Table of band gap and mean nearest-neighbour distance, sheets that contain magnesium

All values below are calculated results, not measurements: band gap and mean nearest-neighbour distance of 16 sheets that contain magnesium, obtained with PBE using the unnamed code.

\begin{tabular}{lrr}
\hline
crystal & band gap (eV) & mean nearest-neighbour distance (Å) \\
\hline
MgCl2 & 5.978 & 2.5267 \\
MgZnCl4 & 4.494 & 2.4995 \\
MgMnZn2Cl8 & 2.150 & 2.5021 \\
MgSn2O3 & 2.149 & 2.1244 \\
MgAu2SiS4 & 1.957 & 2.2446 \\
MgSnP2S6 & 1.925 & 2.2017 \\
MgSbS3 & 1.487 & 2.4349 \\
Mg2Sb2SeS5 & 1.233 & 2.4452 \\
MgSbSe3 & 1.117 & 2.5786 \\
Mg2Sb2Se3S3 & 1.084 & 2.4743 \\
Mg2Sb2Se5S & 1.001 & 2.5196 \\
MgTiP2S6 & 0.000 & 2.1713 \\
MgSiSe3 & 0.000 & 2.5415 \\
MgSiTe3 & 0.000 & 2.7866 \\
MgZrP2S6 & 0.000 & 2.2051 \\
MgSiS3 & 0.000 & 2.3756 \\
\hline
\end{tabular}

With mean nearest-neighbour distance at 2.5267 Å and 2.5415 Å, MgCl2 and MgSiSe3 are almost equal there, yet their band gap differs: 5.978 eV against 0.000 eV. Knowing the mean nearest-neighbour distance of a crystal here tells you little about its band gap. Mean band gap: 4.207 eV for the 3 crystals that contain chlorine, 0.919 eV for the remaining ones.